Calculated ionisation energy, minimum direct gap and electron affinity of films with (0001) faces

The table that follows gathers 11 films with (0001) faces together with their ionisation energy, minimum direct gap and electron affinity. The values are not measured but calculated, with HSE06 as implemented in VASP 6.6.1. The atomic positions and cell shapes are those obtained by an earlier relaxation with PBEsol.

| crystal | crystal structure | film | ionisation energy (eV) | minimum direct gap (eV) | electron affinity (eV) |
|---|---|---|---|---|---|
| Ge4F(0001) | – | 13 Å, H-capped, F at the surface | 7.46 | 0.842 | 6.6 |
| Na3Sb(0001) | P6_3/mmc | 14.2 Å | 3.17 | 1.130 | 2.0 |
| Sc2O3(0001) | P-3m1 | 5.5 Å | 8.11 | 5.725 | 2.4 |
| Sn3N4(0001) | P6_3/m | 3.4 Å | 6.85 | 2.465 | 4.6 |
| LaCl3(0001) | P6_3/m | 4.3 Å | 9.22 | 6.677 | 2.6 |
| Na3Bi(0001) | P6_3/mmc | 4.8 Å | 2.97 | 0.581 | 2.4 |
| Li3Bi(0001) | P6_3/mmc | 12.7 Å | 3.26 | 1.404 | 2.1 |
| Ge4H(0001) | – | 13 Å, H-capped, H at the surface | 4.65 | 0.938 | 3.7 |
| Mg3P2(0001) | P-3m1 | 13.0 Å | 4.26 | 2.609 | 1.8 |
| Ge15Sb2N18(0001) | – | 8 Å, Sb at the surface | 5.65 | 1.344 | 4.3 |
| GeO2(0001) | P3_221 | 5.7 Å | 9.31 | 3.571 | 5.8 |

There is a tendency, though not a strict one, for the minimum direct gap to increase with the ionisation energy. Consider Ge4F(0001) and Li3Bi(0001). The ionisation energy is 7.46 eV for Ge4F(0001) and 3.26 eV for Li3Bi(0001), so Ge4F(0001) has the higher ionisation energy. Its minimum direct gap, however, is smaller: 0.842 eV, as against 1.404 eV. Likewise, Ge15Sb2N18(0001) has a higher ionisation energy than Mg3P2(0001), at 5.65 eV against 4.26 eV, while its minimum direct gap of 1.344 eV is nonetheless smaller than the value of 2.609 eV for Mg3P2(0001). Similar ionisation energies do not imply similar minimum direct gaps, as LaCl3(0001) and GeO2(0001) show: 9.22 eV and 9.31 eV in ionisation energy, but 6.677 eV and 3.571 eV in minimum direct gap. The minimum direct gap ranges from 0.581 eV for Na3Bi(0001) to 6.677 eV for LaCl3(0001).